Computed distance to the site's neighbours and density of states near the Fermi level of point defects in crystals that contain titanium

This table holds 15 point defects in crystals that contain titanium. Its columns give the distance to the site's neighbours and density of states near the Fermi level. All values came from PBE calculations in Quantum ESPRESSO.

| crystal | crystal structure | defect | mean distance to neighbours (Å) | DOS within 0.4 eV of the Fermi level (states/eV per atom) |
|---|---|---|---|---|
| Ti2NiPtSi4 | Pm | 12.5% Bi | 2.87 | 0.63 |
| HfTiSi2 | Pmc2_1 | 12.5% Zr | 2.76 | 0.36 |
| Ti2Si3Ge | C2 | 16.7% As | 2.75 | 0.33 |
| HfTiSi4 | P2/c | Nb-doped, cell of 24 atoms | 2.74 | 0.29 |
| TiCoNiSi3 | R3m | Mo-doped, −1% biaxial strain in the (0001) plane, cell of 24 atoms | 2.60 | 0.26 |
| HfTiC | R3m | 14.3% P, +0.5% biaxial strain in the (0001) plane | 2.42 | 0.63 |
| ZrHfTiN3 | I4mm | 16.7% O | 2.30 | 0.38 |
| TiN | rock salt | 25% S | 2.22 | 0.58 |
| Ti4NbN5 | R-3m | 20% O | 2.21 | 0.48 |
| Ti3CN2 | P-3m1 | 8.33% Hf | 2.21 | 0.37 |
| ZrTiN2 | P4/mmm | 25% Hf | 2.20 | 0.44 |
| HfTi2N3 | Immm | 6.67% C | 2.16 | 0.41 |
| HfTi3N4 | P4/mmm | 25% C | 2.14 | 0.34 |
| TiVO4 | Cmmm | Nb-doped, cell of 24 atoms | 2.00 | 0.44 |
| Sr2TiRuO6 | P4/mmm | 8.33% N | 1.78 | 0.16 |

No clear pattern connected density of states near the Fermi level with distance to the site's neighbours among these crystals. The distance to the site's neighbours was largest for Ti2NiPtSi4 with 12.5% Bi (2.87 Å) and smallest for Sr2TiRuO6 with 8.33% N (1.78 Å).